## Computed values: mean nearest-neighbour distance and surface energy of films that contain vanadium

Calculations with PET-OMat-S in UPET gave the mean nearest-neighbour distance and surface energy of 13 films that contain vanadium. These values are collected in the table.

```
crystal,crystal structure,film,mean nearest-neighbour distance (Å),surface energy (J/m²)
V2C(10-10),CdI2 type,7.5 Å,1.991,3.15
TaVRu2(110),P4/mmm,4.1 Å,2.543,2.55
VCoSi(110),half-Heusler,11.4 Å,2.299,2.52
Hf2NbVN4(010),Cm,7.8 Å,2.070,2.30
VNi4Mo(100),C2/m,4.2 Å,2.417,2.27
VPt2(001),Immm,4.2 Å,2.722,2.17
Zr2VN3(10-10),P-3m1,10.9 Å,2.099,2.13
VSi2(0001),P6_422,10.5 Å,2.470,1.98
VWSi2Ge2(010),Cmmm,12.0 Å,2.572,1.59
VGe2(0001),P6_222,8.8 Å,2.566,1.24
V3S4(0001),P6_3/m,4.8 Å,2.271,0.84
Sr2VO4(001),I4/mmm,6.3 Å,2.142,0.59
BiVO4(110),I4_1/amd,10.3 Å,1.835,0.47
```

No clear trend links the mean nearest-neighbour distance to the surface energy in these crystals. With 2.17 J/m² and 2.13 J/m², the surface energy of VPt2(001) and Zr2VN3(10-10) is nearly the same. The mean nearest-neighbour distance of VPt2(001) is 2.722 Å, that of Zr2VN3(10-10) is 2.099 Å.